This table gives the net spin moment per atom and volume per atom of 8 crystals of space group P-3m1, as obtained from r2SCAN+rVV10 calculations carried out in VASP.

```
crystal	net moment per atom (μB)	volume per atom (Å³)
Ga2Fe2Se5	0.9	21.876
VPtSe4	0.2	20.981
VPtSe2S2	0.2	19.546
VPtS4	0.2	18.462
Ga2Fe2O5	0.9	10.862
FeH2O2	0.8	8.025
CoH2O2	0.6	7.608
NiH2O2	0.4	7.436
```

For these crystals, the volume per atom and the net spin moment per atom appear to vary independently of each other. Of all entries, Ga2Fe2Se5 shows the largest volume per atom, at 21.876 Å³, while NiH2O2 shows the smallest volume per atom, at 7.436 Å³.